# Calculated maximum atomic spin moment, density of states near the Fermi level and work function of films with (100) faces that contain palladium

For 9 films with (100) faces that contain palladium, the maximum atomic spin moment, density of states near the Fermi level and work function given below were calculated with LDA in SIESTA 5.4.2. Structural relaxation preceded these calculations and used PBEsol.

```
crystal        crystal structure                     film  max. spin moment of an atom (μB)  DOS within 0.2 eV of the Fermi level (states/eV per atom)  work function (eV)
Co4NiPd2(100)                  –  10 Å, Ni at the surface                              1.75                                                       1.20                4.37
Co3Pd(100)                  Imm2                    7.7 Å                              1.99                                                       1.22                4.43
CoPd(100)                   Pmmn                    5.3 Å                              2.04                                                       1.06                4.70
Co4Pd3(100)                    –  10 Å, Pd at the surface                              1.86                                                       1.10                4.83
FeCo2Pd2(100)               C2/m                   10.9 Å                              2.89                                                       1.09                4.97
Ni5Pd2(100)                 C2/m                    4.0 Å                              0.84                                                       2.16                4.97
Co4Pd2Pt(100)                  –  10 Å, Pt at the surface                              1.86                                                       1.13                5.26
Ni3Pd(100)                  Pmmn                    8.3 Å                              0.72                                                       1.98                5.35
NiPd(100)                   C2/m                    8.5 Å                              0.84                                                       1.71                5.36
```

FeCo2Pd2(100) has the largest maximum atomic spin moment in the table, at 2.89 μB, and Ni3Pd(100) the smallest, at 0.72 μB. Crystals with a higher density of states near the Fermi level tend to have a smaller maximum atomic spin moment. One departure from this trend concerns Co3Pd(100) and Co4Pd3(100). Although the density of states near the Fermi level of Co3Pd(100) is higher (1.22 states/eV per atom versus 1.10 states/eV per atom), its maximum atomic spin moment is larger (1.99 μB versus 1.86 μB). Co4Pd3(100) and FeCo2Pd2(100) are almost alike in density of states near the Fermi level, at 1.10 states/eV per atom and 1.09 states/eV per atom, while their values of maximum atomic spin moment, 1.86 μB and 2.89 μB, are well apart. The 6 crystals that contain cobalt have a mean maximum atomic spin moment of 2.06 μB, the others one of 0.80 μB.